Calculated surface energy and mean nearest-neighbour distance: films with (100) faces that contain oxygen

The table below collects the surface energy and mean nearest-neighbour distance for 15 films with (100) faces that contain oxygen, computed with PET-OMAD-S in UPET 0.3.1.

```
crystal	crystal structure	film	surface energy (J/m²)	mean nearest-neighbour distance (Å)
WO2(100)	rutile	7.5 Å	1.69	1.9355
CaSO4(100)	Cmcm	3.5 Å	0.37	1.6324
MgZnO2(100)	Pmn2_1	9.9 Å	1.24	1.9265
NbWO4(100)	Cmmm	3.5 Å	1.43	1.9480
Al2O3(100)	C2/m	11.5 Å	0.73	1.7912
Na2LiCo3O6(100)	C2/m	12.6 Å	0.85	1.9550
LaAlO3(100)	I4/mcm	8.1 Å	0.99	1.9706
ZnO(100)	P4_2/mnm	11.2 Å	0.66	1.9009
Na2TeO3(100)	Pma2	10.6 Å	0.39	2.0878
Co3Pd2PtO6(100)	C2/m	9.8 Å	1.87	1.8922
SiGeO4(100)	P2_1	4.4 Å	0.47	1.6520
TaWO4(100)	Cmmm	10.5 Å	1.53	1.9594
CuSnO2(100)	P4/nmm	5.7 Å	0.57	2.0157
GeO2(100)	rutile	11.1 Å	1.06	1.8588
SbO2(100)	C2/c	8.7 Å	1.28	1.9891
```

If we look down the surface energy column, Co3Pd2PtO6(100) has the highest surface energy, 1.87 J/m², while CaSO4(100) has the lowest surface energy, 0.37 J/m². Here the mean nearest-neighbour distance doesn't say much about the surface energy, and the two don't line up in any clear way. Now ZnO(100) and Co3Pd2PtO6(100) are almost equal in mean nearest-neighbour distance, 1.9009 Å and 1.8922 Å, yet their surface energy differs clearly, 0.66 J/m² against 1.87 J/m².